The calculations cover 7 crystals of space group P2_1 that contain sulfur. They were run with MACE-MPA-0 in MACE. The table collects the resulting longitudinal speed of sound, lattice parameter c and transverse speed of sound.

```
crystal     longitudinal speed of sound (km/s)  c (Å)  transverse speed of sound (km/s)
SiGeS4                                     4.2  5.969                               2.4
Zr2TeSO2                                   5.0  5.898                               2.3
Hf2TeSO2                                   4.2  6.000                               2.0
ZrHfTeSO2                                  4.4  5.968                               1.9
MgCd2Se2S                                  3.8  7.424                               1.9
Na5InSe2S2                                 3.4  7.981                               1.8
NaAgGeS3                                   3.8  7.315                               1.7
```

The lattice parameter c and the longitudinal speed of sound tend to move in opposite directions. A larger lattice parameter c mostly comes with a lower longitudinal speed of sound. The largest lattice parameter c in the table is that of Na5InSe2S2. The smallest is that of Zr2TeSO2.